### Crystals of space group P-42m, calculated lattice parameter a and formation energy

For 14 crystals of space group P-42m, the lattice parameter a and formation energy were computed at the r2SCAN level in the unnamed plane-wave code and are listed here. We did not compute the mean atomic mass. It was obtained from the chemical formula.

| crystal | a (Å) | formation energy (eV/atom) | mean atomic mass (u) |
|---|---|---|---|
| ScAl2InN4 | 4.596 | -1.21 | 34 |
| Li6WSiS8 | 6.018 | -1.11 | 32 |
| LiInO | 4.802 | -1.03 | 46 |
| Li6WSnS8 | 6.068 | -1.01 | 38 |
| Sc2Ga5InN8 | 4.637 | -0.82 | 42 |
| Al4SbAs2P | 5.754 | -0.53 | 51 |
| NaLuRhSb | 6.197 | -0.50 | 106 |
| ZrCoAs | 5.993 | -0.45 | 75 |
| Ga4SbAs2P | 5.734 | -0.38 | 73 |
| Ga2In2Sb3P | 6.164 | -0.23 | 96 |
| MgCd5As4 | 6.346 | -0.11 | 89 |
| Mg2ZnAs2P4 | 5.808 | -0.07 | 43 |
| GeSnPb6 | 6.726 | 0.18 | 179 |
| Ta2SiGe4Pb | 5.908 | 0.65 | 111 |

On the whole, the mean atomic mass tended to be higher where the formation energy was higher. An exception to this was found in Mg2ZnAs2P4 compared with NaLuRhSb: -0.07 eV/atom against -0.50 eV/atom for the formation energy, which is higher for Mg2ZnAs2P4, but 43 u against 106 u for the mean atomic mass, which is lower for Mg2ZnAs2P4.

The highest formation energy in the table was found for Ta2SiGe4Pb, at 0.65 eV/atom. The lowest formation energy was that of ScAl2InN4, at -1.21 eV/atom. Averaged over the 3 crystals that contain lithium, the formation energy was -1.05 eV/atom. For the remaining crystals the mean was -0.32 eV/atom.